Using AM05 in VASP 6.6.1, we calculated the volume per atom and density of states near the Fermi level of 6 crystals of space group Pm-3m, and the results are listed below. For mean atomic mass, the formula is all that is needed, so this column is not a calculated property.

```
crystal  volume per atom (Å³)  mean atomic mass (u)  DOS within 0.2 eV of the Fermi level (states/eV per atom)
ZnNi3C                 10.275                  50.7                                                       0.82
Zr3TaC4                12.159                  62.8                                                       0.21
Zr3HfC4                12.556                  62.5                                                       0.13
In                     27.440                 114.8                                                       0.53
CdNi3N                 10.949                  60.5                                                       0.65
MgNi3C                 10.723                  42.5                                                       0.87
```

Of all entries, MgNi3C has the highest density of states near the Fermi level at 0.87 states/eV per atom, and Zr3HfC4 has the lowest density of states near the Fermi level at 0.13 states/eV per atom. A higher mean atomic mass mostly comes with a lower density of states near the Fermi level in this table, though not in every case.

Counterexample: In, mean atomic mass 114.8 u, density of states near the Fermi level 0.53 states/eV per atom, against Zr3HfC4, mean atomic mass 62.5 u, density of states near the Fermi level 0.13 states/eV per atom. The mean atomic mass is higher for In, the density of states near the Fermi level higher. Splitting the table, the 3 entries that contain nickel come out at a mean density of states near the Fermi level of 0.78 states/eV per atom, compared with 0.29 states/eV per atom for the remainder.